### Table of volume per atom, density of states near the Fermi level and Fermi velocity for crystals that contain molybdenum

For 9 crystals that contain molybdenum, the volume per atom, density of states near the Fermi level and Fermi velocity were calculated with PBEsol using the unnamed code. The results are given in the table below. The mean atomic mass in the table was obtained from the chemical formula and was not a result of the calculations.

\begin{tabular}{lrrrrr}
\hline
crystal & structure & volume per atom (Å³) & mean atomic mass (u) & DOS within 0.2 eV of the Fermi level (states/eV per atom) & mean Fermi velocity (×10⁵ m/s) \\
\hline
VMoN2 & P-6m2 & 9.143 & 43.73 & 0.46 & 4.42 \\
MoSiC2 & R3m & 11.467 & 37.01 & 0.40 & 3.14 \\
FeMo & CsCl type & 13.075 & 75.90 & 1.04 & 3.80 \\
NbMo & CsCl type & 16.303 & 94.43 & 0.56 & 8.69 \\
NbMoN2 & P-6m2 & 10.269 & 54.22 & 0.44 & 4.99 \\
FeMo & P4/nmm & 13.184 & 75.90 & 1.02 & 2.88 \\
Hf2Mo & I4/mmm & 19.120 & 150.98 & 1.43 & 3.25 \\
WMoN2 & P-6m2 & 9.999 & 76.95 & 0.51 & 6.38 \\
TaMo & CsCl type & 16.304 & 138.45 & 0.59 & 8.00 \\
\hline
\end{tabular}

When the crystals were compared pairwise, the one with the higher mean atomic mass usually also had the larger volume per atom. For WMoN2 and MoSiC2, the relation was reversed: WMoN2 had the higher mean atomic mass (76.95 u, compared with 37.01 u), yet its volume per atom (9.999 Å³) was smaller than that of MoSiC2 (11.467 Å³).

The mean volume per atom was 9.804 Å³ among the 3 crystals that contain nitrogen and 14.909 Å³ among those that did not. The volume per atom was largest for Hf2Mo (19.120 Å³) and smallest for VMoN2 (9.143 Å³).